**Results for crystals that contain carbon: densities of states near the Fermi level**

Below are 7 crystals that contain carbon with their densities of states near the Fermi level, as calculated in VASP 6.6.1 with BLYP. The crystal structures had been relaxed with PBEsol before these calculations. The mean atomic mass in the table comes straight from the formula, not from the calculations.

| crystal | structure | mean atomic mass (u) | DOS within 0.2 eV of the Fermi level (states/eV per atom) |
|---|---|---|---|
| Nb4VC5 | R-3m | 48.3 | 0.44 |
| ZrSi3Ge2C2 | R3m | 43.1 | 0.38 |
| SiC | R3m | 20.0 | 0.16 |
| SnGeSiC | R3m | 57.9 | 0.04 |
| Ta2NbC3 | P-3m1 | 81.8 | 0.31 |
| Ge3C | P3m1 | 57.5 | 0.19 |
| Ta3NbC4 | I4/mmm | 85.5 | 0.32 |

The density of states near the Fermi level ranges from 0.04 states/eV per atom for SnGeSiC up to 0.44 states/eV per atom for Nb4VC5. There is no clear pattern linking the mean atomic mass to the density of states near the Fermi level in this table. The mean density of states near the Fermi level is 0.36 states/eV per atom for the 3 crystals that contain niobium and 0.19 states/eV per atom for all other crystals in the table.